# A table of distance to the site's neighbours and change in volume per atom for point defects in crystals that contain silicon

For 19 point defects in crystals that contain silicon, the distance to the site's neighbours and change in volume per atom were calculated with GFN1-xTB using tblite, and the results are given below.

```json
[
  {"crystal": "Si4SnC5", "crystal structure": "P3m1", "defect": "Ge-doped, cell of 40 atoms", "mean distance to neighbours (Å)": 2.000, "change in volume (%)": 0.4},
  {"crystal": "Si3SnC4", "crystal structure": "P3m1", "defect": "In-doped, cell of 32 atoms", "mean distance to neighbours (Å)": 2.172, "change in volume (%)": 0.6},
  {"crystal": "Si5SnC6", "crystal structure": "Cm", "defect": "In-doped, cell of 36 atoms", "mean distance to neighbours (Å)": 2.246, "change in volume (%)": 1.7},
  {"crystal": "Si7Sn", "crystal structure": "R3m", "defect": "14.3% Co, +1% biaxial strain in the (0001) plane", "mean distance to neighbours (Å)": 2.370, "change in volume (%)": -13.0},
  {"crystal": "Si", "crystal structure": "R-3m", "defect": "6.25% P, −2% biaxial strain in the (111) plane", "mean distance to neighbours (Å)": 2.382, "change in volume (%)": -0.4},
  {"crystal": "Si3Ge", "crystal structure": "Fmm2", "defect": "4.17% P", "mean distance to neighbours (Å)": 2.421, "change in volume (%)": -0.8},
  {"crystal": "Si4Ge3C", "crystal structure": "P-43m", "defect": "As-doped, cell of 32 atoms", "mean distance to neighbours (Å)": 2.439, "change in volume (%)": -0.7},
  {"crystal": "Si3Ge5Sn3C", "crystal structure": "P3m1", "defect": "6.67% Al", "mean distance to neighbours (Å)": 2.465, "change in volume (%)": 0.5},
  {"crystal": "Si7Ge", "crystal structure": "R3m", "defect": "Ga-doped, +1% biaxial strain in the (0001) plane, cell of 32 atoms", "mean distance to neighbours (Å)": 2.483, "change in volume (%)": 0.7},
  {"crystal": "SiGe7", "crystal structure": "P-43m", "defect": "P-doped, cell of 32 atoms", "mean distance to neighbours (Å)": 2.503, "change in volume (%)": -0.2},
  {"crystal": "SiGe5", "crystal structure": "P3m1", "defect": "Al-doped, cell of 24 atoms", "mean distance to neighbours (Å)": 2.509, "change in volume (%)": 0.9},
  {"crystal": "SiGe5Sn2", "crystal structure": "P3m1", "defect": "As-doped, cell of 32 atoms", "mean distance to neighbours (Å)": 2.510, "change in volume (%)": -1.3},
  {"crystal": "SiGe6Sn5", "crystal structure": "P31m", "defect": "P-doped, cell of 36 atoms", "mean distance to neighbours (Å)": 2.552, "change in volume (%)": -0.7},
  {"crystal": "Si4GeSn3", "crystal structure": "P2", "defect": "As-doped, cell of 32 atoms", "mean distance to neighbours (Å)": 2.575, "change in volume (%)": -1.3},
  {"crystal": "Si6Ge5C", "crystal structure": "P3m1", "defect": "Sb-doped, cell of 36 atoms", "mean distance to neighbours (Å)": 2.606, "change in volume (%)": 0.7},
  {"crystal": "Si5Sn3", "crystal structure": "Amm2", "defect": "Ga-doped, cell of 32 atoms", "mean distance to neighbours (Å)": 2.645, "change in volume (%)": -1.8},
  {"crystal": "SiGe2", "crystal structure": "C2/m", "defect": "Sb-doped, cell of 24 atoms", "mean distance to neighbours (Å)": 2.661, "change in volume (%)": 0.7},
  {"crystal": "Si3Sn", "crystal structure": "P2_1/m", "defect": "Ga-doped, cell of 32 atoms", "mean distance to neighbours (Å)": 2.668, "change in volume (%)": -1.8},
  {"crystal": "Si3Ge2", "crystal structure": "R-3m", "defect": "In-doped, cell of 30 atoms", "mean distance to neighbours (Å)": 2.680, "change in volume (%)": 0.2}
]
```

For these crystals, knowing the distance to the site's neighbours says little about the change in volume per atom.